This table collects calculated density, mean nearest-neighbour distance and formation energy for 9 crystals of space group Pmc2_1 that contain silicon, obtained with PBEsol in GPAW 26.7.0. The mean atomic mass is not a calculated result but follows from the formula.

\begin{tabular}{lrrrr}
\hline
crystal & density (g/cm³) & mean nearest-neighbour distance (Å) & mean atomic mass (u) & formation energy (eV/atom) \\
\hline
CoPtSiGe & 10.7 & 2.32 & 88.68 & -0.551 \\
Ni4Si3Ge & 6.7 & 2.28 & 48.96 & -0.523 \\
NiPdSi2 & 6.9 & 2.33 & 55.32 & -0.586 \\
NbIr2MoSi2 & 12.2 & 2.44 & 104.91 & -0.718 \\
Pt2SiPb & 13.4 & 2.48 & 156.36 & -0.326 \\
TiNi2MoSi2 & 7.0 & 2.36 & 52.90 & -0.747 \\
TiCo2MoSi2 & 7.1 & 2.35 & 52.98 & -0.754 \\
ScTaSiGe & 8.2 & 2.56 & 81.66 & -0.609 \\
Pt4Si3Ge & 12.7 & 2.44 & 117.15 & -0.660 \\
\hline
\end{tabular}

As a tendency, the mean nearest-neighbour distance grows with the density across these crystals. CoPtSiGe has a higher density than TiNi2MoSi2 (10.7 g/cm³ against 7.0 g/cm³), yet its mean nearest-neighbour distance is smaller: 2.32 Å against 2.36 Å.